Crystals that contain oxygen compared by maximum zone-centre phonon frequency without LO shift and minimum optical phonon frequency

The rows hold 12 crystals that contain oxygen. Their maximum zone-centre phonon frequency without LO shift and minimum optical phonon frequency are calculated values, obtained with PET-MAD-S 1.6+D3(BJ) in UPET. Mean atomic masses follow from the formulas. They are not results of the calculations.

```
crystal             max. phonon at Γ, no LO shift (cm⁻¹)  mean atomic mass (u)  min. optical phonon at Γ (cm⁻¹)
H6C14SN2OF2 (P-1)                                3193.43                    11                               46
SiO2 (I4/mcm)                                    1043.01                    20                              218
TiWO5 (I4mm)                                     1030.68                    45                             -180
TaSbO5 (I4mm)                                    1005.84                    55                             -160
CdMoTeO6 (P-42_1m)                                937.47                    48                               43
LiTaO3 (R3c)                                      913.41                    47                              146
SiSn2PbO8 (Cmmm)                                  796.39                    50                              103
HfO2 (P4_2/nmc)                                   689.74                    70                               63
TiO2 (P4_2/nmc)                                   673.47                    27                              -64
ZrO2 (P4_2/nmc)                                   653.20                    41                               85
ZnSnO3 (R3m)                                      600.11                    46                              130
Hf2SnO6 (P-3m1)                                   598.48                    64                               85
```

The minimum optical phonon frequency does not follow the maximum zone-centre phonon frequency without LO shift in any clear way. The highest minimum optical phonon frequency belongs to SiO2 (218 cm⁻¹), and the lowest minimum optical phonon frequency to TiWO5 (-180 cm⁻¹). The maximum zone-centre phonon frequency without LO shift of SiO2 is 1043.01 cm⁻¹, that of TiWO5 is 1030.68 cm⁻¹, nearly the same. The minimum optical phonon frequency is 218 cm⁻¹ for SiO2 but -180 cm⁻¹ for TiWO5. A minus sign on a frequency means the frequency is imaginary. The structure is then unstable in this form.